### Selected films with (0001) faces that contain antimony and their calculated surface energy, ionisation energy, electron affinity and band gap

The table below lists the surface energy, ionisation energy, electron affinity and band gap of 7 films with (0001) faces that contain antimony. All values were calculated with PBEsol in VASP.

| crystal | crystal structure | film | surface energy (J/m²) | ionisation energy (eV) | electron affinity (eV) | band gap (eV) |
|---|---|---|---|---|---|---|
| K3Sb(0001) | P6_3/mmc | 5.3 Å | 0.202 | 2.3 | 1.8 | 0.56 |
| Rb3Sb(0001) | P6_3/mmc | 22.3 Å | 0.174 | 2.1 | 1.9 | 0.20 |
| Na3Sb(0001) | P6_3/mmc | 14.2 Å | 0.284 | 2.8 | 2.3 | 0.54 |
| CaMg2Sb2(0001) | P-3m1 | 14.9 Å | 0.587 | 3.9 | 2.8 | 1.11 |
| YbMg2Sb2(0001) | P-3m1 | 22.2 Å | 0.592 | 3.8 | 2.9 | 0.90 |
| GeSb2Te2Se2(0001) | R-3m | 13.0 Å | 0.278 | 4.3 | 3.9 | 0.39 |
| Sb(0001) | R-3m | 3.7 Å | 0.269 | 5.1 | 4.2 | 0.88 |

Among the crystals in the table, YbMg2Sb2(0001) has the highest surface energy, at 0.592 J/m², and Rb3Sb(0001) has the lowest surface energy, at 0.174 J/m². The surface energy and the band gap vary largely in the same direction: a higher surface energy usually coincides with a larger band gap. One deviation concerns Na3Sb(0001) and Sb(0001). The surface energy is higher for Na3Sb(0001), at 0.284 J/m² against 0.269 J/m², but the band gap of Na3Sb(0001), 0.54 eV, is smaller than that of Sb(0001), 0.88 eV.